We computed the maximum atomic spin moments of 18 crystals of space group Imma at the r2SCAN level in VASP 6.6.1, and the table gathers the values. The geometries used throughout were relaxed beforehand with PBE+U, a different method from the one used for the properties. The mean atomic mass in the table is not a calculated quantity. It follows directly from the chemical formula.

```
crystal    max. spin moment of an atom (μB)  mean atomic mass (u)
NaSrMn2F7                               4.6                  32.1
RbMnPdF5                                4.6                  42.7
CsMnPdF5                                4.6                  48.7
Tl2FePdF7                               4.2                  64.0
CsScFeF6                                3.7                  38.6
CsFeNiF5                                3.7                  42.8
CrTl2CoF7                               2.9                  59.3
CsMgCrF6                                2.9                  35.9
GaCoAu2F7                               2.8                  59.6
CsGaCoF6                                2.8                  41.7
CoNiSnO4                                2.6                  42.9
Ni2AgAuF7                               1.9                  50.5
CsVNiF6                                 1.8                  39.6
CsYNiF6                                 1.8                  43.8
KNiCuF5                                 1.7                  32.0
NaZrNiO4                                1.0                  33.8
LiNiSnO4                                0.9                  35.5
LiCoPtO4                                0.0                  46.4
```

In this table, the maximum atomic spin moment shows no clear dependence on the mean atomic mass. The 3 crystals that contain manganese have a mean maximum atomic spin moment of 4.6 μB, compared with 2.3 μB for the rest.